### Table: outward shift of the neighbours, density of states near the Fermi level and defect formation energy for point defects in crystals that contain iridium

For 11 point defects in crystals that contain iridium I calculated the outward shift of the neighbours, density of states near the Fermi level and defect formation energy with PBEsol, using the unnamed plane-wave code, and the following table sets out the results.

```
crystal,crystal structure,defect,mean outward shift of neighbours (Å),DOS within 0.4 eV of the Fermi level (states/eV per atom),defect formation energy (eV)
La2CuIr4Si3,P-4m2,"Si vacancy (4-fold site), cell of 29 atoms",0.14,0.423,2.6
LaIrSi3,I4mm,"Si vacancy (5-fold site), cell of 44 atoms",0.08,0.322,2.2
Nb3Ir,Pm-3n,"Ir vacancy, cell of 31 atoms",0.01,0.856,3.5
IrBiO4,C2/c,"Bi-on-Ir antisite, cell of 36 atoms",0.19,0.507,0.1
NiIr2Si6,I4/mmm,"Ni vacancy, cell of 35 atoms",-0.05,0.289,2.7
Ir4SiGe3,R3,"Ge-on-Si antisite, cell of 32 atoms",0.03,0.213,0.8
PaIr3,P4/mmm,"Ir vacancy (site 1 of 2), +2.4% biaxial strain in the (001) plane, cell of 31 atoms",-0.02,0.618,2.2
RhIrO4,Cmmm,"O vacancy (next to 2 Ir and 1 Rh), cell of 23 atoms",-0.11,0.474,3.3
ThGaIr,P-62m,"Th vacancy, cell of 26 atoms",-0.02,0.679,4.4
BaIr2O6,P-31m,"O vacancy, cell of 26 atoms",-0.07,0.609,2.8
TiIr2WO8,Immm,"O vacancy (next to 2 Ir and 1 W), cell of 23 atoms",-0.09,0.334,4.0
```

If we sort the table by outward shift of the neighbours, the O vacancy in RhIrO4 comes at one end with -0.11 Å and the Bi-on-Ir antisite in IrBiO4 at the other with 0.19 Å. On the whole, crystals with a larger outward shift of the neighbours have a lower defect formation energy, though the rule is not strict. Compare the Ir vacancy in Nb3Ir and the Ni vacancy in NiIr2Si6. The outward shift of the neighbours is 0.01 Å for the Ir vacancy in Nb3Ir and -0.05 Å for the Ni vacancy in NiIr2Si6, the defect formation energy 3.5 eV and 2.7 eV. Here the crystal with the larger outward shift of the neighbours has the higher defect formation energy, contrary to the trend. Another exception I want to point out is the Th vacancy in ThGaIr against the O vacancy in RhIrO4: the Th vacancy in ThGaIr has the larger outward shift of the neighbours (-0.02 Å versus -0.11 Å), but its defect formation energy of 4.4 eV is higher than the 3.3 eV of the O vacancy in RhIrO4.

The defects are neutral, and their energies are for atoms exchanged with the pure elements.